Maximum shift of a host atom, outward shift of the neighbours and maximum atomic spin moment of point defects in crystals that contain iron

This memo covers 12 point defects in crystals that contain iron. For each one the table gives the maximum shift of a host atom, outward shift of the neighbours and maximum atomic spin moment, calculated with PBEsol in VASP.

```
crystal     crystal structure                                                      defect  max. shift of a host atom (Å)  mean outward shift of neighbours (Å)  max. spin moment of an atom (μB)
Li2Fe2CS                 P4mm                                Fe vacancy, cell of 23 atoms                          0.448                                   0.0                             0.303
Mg3FeF8                  Cmmm                   F vacancy (site 3 of 3), cell of 23 atoms                          0.289                                   0.0                             3.566
InFe3O6                    R3                   O vacancy (site 2 of 2), cell of 39 atoms                          0.200                                   0.0                             3.715
FeSi                    P2_13                                Fe vacancy, cell of 31 atoms                          0.190                                   0.0                             0.518
FeCo6Pt                P4/mmm                                Pt vacancy, cell of 31 atoms                          0.116                                  -0.1                             2.576
Fe3Sn                P6_3/mmc                         Fe-on-Sn antisite, cell of 24 atoms                          0.100                                  -0.1                             2.734
MnFeNi3Pd3              P-4m2  Ni vacancy (next to 4 Fe, 4 Ni and 4 Pd), cell of 31 atoms                          0.078                                   0.0                             3.682
Fe6NiPt                P4/mmm                         Pt-on-Ni antisite, cell of 32 atoms                          0.068                                   0.1                             2.700
Fe6CoPt                P4/mmm                                Co vacancy, cell of 31 atoms                          0.065                                  -0.1                             2.753
Li2FeNiO4               I-4m2                         Ni-on-Fe antisite, cell of 32 atoms                          0.045                                   0.0                             2.806
FeCo3              Cu3Au type                         Fe-on-Co antisite, cell of 32 atoms                          0.030                                   0.0                             2.492
FeNi                  WC type                         Ni-on-Fe antisite, cell of 36 atoms                          0.008                                   0.0                             2.469
```

The Fe vacancy in Li2Fe2CS has the largest maximum shift of a host atom in the table, at 0.448 Å, and the Ni-on-Fe antisite in FeNi the smallest maximum shift of a host atom, at 0.008 Å. There is no consistent pattern linking maximum shift of a host atom to maximum atomic spin moment among these entries. Taking only the 4 crystals that contain nickel, I get a mean maximum shift of a host atom of 0.050 Å, compared with 0.180 Å for all other entries.